Crystals of space group P-3m1: density of states near the Fermi level and Fermi velocity

Calculated density of states near the Fermi level and Fermi velocity of 8 crystals of space group P-3m1 are given below. Method: LDA. Program: SIESTA. All crystal structures come from a prior relaxation with PBEsol. Mean atomic masses are taken from the formulas, not from the calculations.

```json
[
  {"crystal": "CuPdSn2", "DOS within 0.2 eV of the Fermi level (states/eV per atom)": 0.335, "mean Fermi velocity (×10⁵ m/s)": 10.175, "mean atomic mass (u)": 101.8},
  {"crystal": "PdPtSn2", "DOS within 0.2 eV of the Fermi level (states/eV per atom)": 0.416, "mean Fermi velocity (×10⁵ m/s)": 8.792, "mean atomic mass (u)": 134.7},
  {"crystal": "Hf2CN", "DOS within 0.2 eV of the Fermi level (states/eV per atom)": 0.292, "mean Fermi velocity (×10⁵ m/s)": 5.526, "mean atomic mass (u)": 95.7},
  {"crystal": "MnPdTe2", "DOS within 0.2 eV of the Fermi level (states/eV per atom)": 0.548, "mean Fermi velocity (×10⁵ m/s)": 5.050, "mean atomic mass (u)": 104.1},
  {"crystal": "AlNi", "DOS within 0.2 eV of the Fermi level (states/eV per atom)": 0.659, "mean Fermi velocity (×10⁵ m/s)": 3.891, "mean atomic mass (u)": 42.8},
  {"crystal": "NiRu", "DOS within 0.2 eV of the Fermi level (states/eV per atom)": 1.464, "mean Fermi velocity (×10⁵ m/s)": 2.748, "mean atomic mass (u)": 79.9},
  {"crystal": "NiIr", "DOS within 0.2 eV of the Fermi level (states/eV per atom)": 1.566, "mean Fermi velocity (×10⁵ m/s)": 2.739, "mean atomic mass (u)": 125.5},
  {"crystal": "NiAg", "DOS within 0.2 eV of the Fermi level (states/eV per atom)": 1.173, "mean Fermi velocity (×10⁵ m/s)": 2.473, "mean atomic mass (u)": 83.3}
]
```

Fermi velocity ranges from 2.473 ×10⁵ m/s for NiAg to 10.175 ×10⁵ m/s for CuPdSn2. In most cases, the higher the Fermi velocity, the lower the density of states near the Fermi level. CuPdSn2 and Hf2CN depart from this. The Fermi velocity of CuPdSn2 is higher (10.175 ×10⁵ m/s against 5.526 ×10⁵ m/s), but its density of states near the Fermi level is higher (0.335 states/eV per atom against 0.292 states/eV per atom). Of the crystals listed, 3 contain palladium. Their mean Fermi velocity is 8.006 ×10⁵ m/s, against 3.475 ×10⁵ m/s for the others.